For 14 crystals of space group Cmcm, the formation energy, volume per atom and density given below were calculated with r2SCAN+rVV10 using the unnamed code. The mean atomic mass is not a calculated result but follows from the chemical formula.

\begin{tabular}{lrrrr}
\hline
crystal & formation energy (eV/atom) & volume per atom (Å³) & mean atomic mass (u) & density (g/cm³) \\
\hline
B3PN2 & -0.67 & 11.23 & 15 & 2.25 \\
KY2CuS4 & -2.01 & 22.40 & 51 & 3.79 \\
MgSiO3 & -2.90 & 8.07 & 20 & 4.13 \\
CaNiO2 & -2.12 & 12.18 & 33 & 4.46 \\
SrCuSeO & -1.47 & 20.01 & 62 & 5.11 \\
Ge3N2O3 & -0.97 & 10.56 & 37 & 5.78 \\
MgCo2O4 & -1.77 & 8.45 & 29 & 5.79 \\
ScZnCu & -0.34 & 15.81 & 58 & 6.09 \\
ZrCu & -0.14 & 17.21 & 77 & 7.46 \\
Pb3TeS2 & -0.60 & 29.05 & 136 & 7.75 \\
ZrAg & 0.01 & 19.63 & 100 & 8.42 \\
FeCo3Ge & -0.16 & 11.34 & 61 & 8.94 \\
Hf3N2O3 & -3.00 & 13.86 & 76 & 9.16 \\
ScZnPt & -1.01 & 16.91 & 102 & 10.00 \\
\hline
\end{tabular}

MgSiO3 has the smallest volume per atom (8.07 Å³), and Pb3TeS2 the largest (29.05 Å³). Crystals with a higher mean atomic mass generally have a larger volume per atom.

Hf3N2O3 departs from this: its mean atomic mass is higher than that of KY2CuS4 (76 u against 51 u), yet its volume per atom is smaller (13.86 Å³ against 22.40 Å³). The tendency likewise fails for ScZnPt and SrCuSeO, since ScZnPt combines the higher mean atomic mass, 102 u against 62 u, with a smaller volume per atom, 16.91 Å³ against 20.01 Å³.